Bulk modulus, volume per atom and density of crystals of space group P-43m

For 19 crystals of space group P-43m, the bulk modulus, volume per atom and density were calculated with UPET at the PET-MAD-S 1.6 level and are given in the table.

| crystal | bulk modulus (GPa) | volume per atom (Å³) | density (g/cm³) |
|---|---|---|---|
| LiAlF4 | 47.96 | 11.6 | 2.612 |
| MgZn3O4 | 140.22 | 11.8 | 5.002 |
| LiGaF4 | 48.86 | 12.3 | 3.432 |
| Mg4TiN4 | 129.57 | 12.3 | 3.006 |
| Ga4AsN3 | 138.45 | 13.9 | 5.926 |
| In4AsN3 | 105.57 | 18.3 | 6.527 |
| Ge7C | 81.45 | 19.7 | 5.491 |
| Sn5C3 | 88.52 | 20.2 | 6.475 |
| Mg4Cu3AuSn4 | 68.59 | 20.4 | 6.524 |
| ZrPtGe | 104.76 | 20.6 | 9.628 |
| Si7Sn | 78.74 | 21.8 | 3.002 |
| Si3Ge4Sn | 70.16 | 23.1 | 4.437 |
| Cu4I3Br | 47.15 | 26.1 | 5.695 |
| GaIn3As4 | 56.88 | 27.0 | 5.498 |
| CuAg3Br4 | 35.31 | 28.2 | 5.197 |
| Y4P2S3 | 54.38 | 29.6 | 3.204 |
| CuAg3I4 | 31.31 | 33.2 | 5.602 |
| Cd3HgTe4 | 37.31 | 35.3 | 6.166 |
| Cs4SnS4 | 14.92 | 38.4 | 3.744 |

- With 140.22 GPa, MgZn3O4 has the highest bulk modulus in the table, while Cs4SnS4 has the lowest, 14.92 GPa.
- There is a tendency for the bulk modulus to be lower in crystals whose volume per atom is larger.
- This does not hold for ZrPtGe and LiAlF4: ZrPtGe has the larger volume per atom of the two, 20.6 Å³ compared with 11.6 Å³, while its bulk modulus of 104.76 GPa is higher than the 47.96 GPa of LiAlF4.
- The same kind of exception occurs for Si7Sn and LiGaF4. Although Si7Sn has the larger volume per atom of the two (21.8 Å³ against 12.3 Å³), its bulk modulus is higher: 78.74 GPa against 48.86 GPa.
- LiAlF4 and MgZn3O4 differ little in volume per atom (11.6 Å³ against 11.8 Å³) but clearly in bulk modulus (47.96 GPa against 140.22 GPa).
- Separating the 3 crystals that contain nitrogen from the others gives mean bulk moduli of 124.53 GPa and 62.91 GPa, respectively.